Films that contain sodium: calculated electron affinity, ionisation energy and band gap

In this example we consider 9 films that contain sodium. For each of them the electron affinity, ionisation energy and band gap were calculated at the PBEsol+D3(BJ) level using SIESTA, and the results are collected in the following table. The crystal structures used here had previously been relaxed with PBEsol.

```
crystal         crystal structure                     film  electron affinity (eV)  ionisation energy (eV)  band gap (eV)
Na3Ag2I5(110)                   –  11 Å, Ag at the surface                   4.325                     6.2           1.85
Na3Li2I5(110)                   –  11 Å, Li at the surface                   2.578                     5.8           3.24
NaAgO2(100)                  C2/m                    8.4 Å                   4.880                     5.4           0.50
NaI(110)                        –  11 Å, Na at the surface                   2.031                     5.4           3.35
NaAlO2(11-20)                R-3m                    8.6 Å                   1.743                     4.9           3.17
Na2HF(110)                 P4/mmm                    9.4 Å                   0.352                     4.2           3.87
Rb2Na3I5(110)                   –  11 Å, Rb at the surface                   0.471                     4.2           3.70
NaInTe2(101)               I4/mcm                    5.4 Å                   2.853                     4.1           1.27
Na3AlGeSe(010)               Ima2                   13.8 Å                   1.609                     2.2           0.56
```

The table suggests an inverse connection between band gap and electron affinity. Crystals with a larger band gap usually show a smaller electron affinity. The tendency does not hold for every pair. Compare Na3Li2I5(110) and Na3AlGeSe(010): Na3Li2I5(110) has the larger band gap (3.24 eV against 0.56 eV), while its electron affinity is larger (2.578 eV against 1.609 eV). Among these crystals, the band gap is largest for Na2HF(110) and smallest for NaAgO2(100), with values of 3.87 eV and 0.50 eV respectively.